**Calculated band gaps of crystals that contain lanthanum**

Using Quantum ESPRESSO at the PBE level, the band gaps were worked out for 10 crystals that contain lanthanum, as the table shows. The structures used here had first been relaxed with PBEsol. The mean atomic mass in the table was not a result of the calculations. It followed directly from the chemical formula.

| crystal | structure | band gap (eV) | mean atomic mass (u) |
|---|---|---|---|
| La2AlGaO6 | P4/mmm | 3.48 | 47.05 |
| CaLaSn5Pb | Pmm2 | 0.00 | 122.47 |
| LaYRu6Si4 | P6/mmm | 0.00 | 78.88 |
| La2Pd2Bi | P4/mbm | 0.00 | 139.93 |
| LaNi4Cu | P-6m2 | 0.00 | 72.87 |
| LaH2F | P6/mmm | 2.48 | 39.98 |
| LaAlH6 | R-3m | 2.55 | 21.49 |
| La2Bi | I4/mmm | 0.00 | 162.27 |
| LaAlFe2O6 | R3 | 0.69 | 37.36 |
| LaYH2O4 | Pm | 4.02 | 36.73 |

LaAlFe2O6 and LaYH2O4 matched closely in mean atomic mass, with 37.36 u and 36.73 u, while their band gaps of 0.69 eV and 4.02 eV were clearly apart. Crystals with a higher mean atomic mass mostly had a smaller band gap. One exception was La2AlGaO6 compared with LaAlFe2O6. Its mean atomic mass was higher, at 47.05 u versus 37.36 u, but its band gap, at 3.48 eV, was larger than the 0.69 eV of LaAlFe2O6. Among the 3 crystals that contain hydrogen, the band gap averaged 3.02 eV, against 0.60 eV among the rest. PBE usually gives band gaps that are smaller than those found by measurement.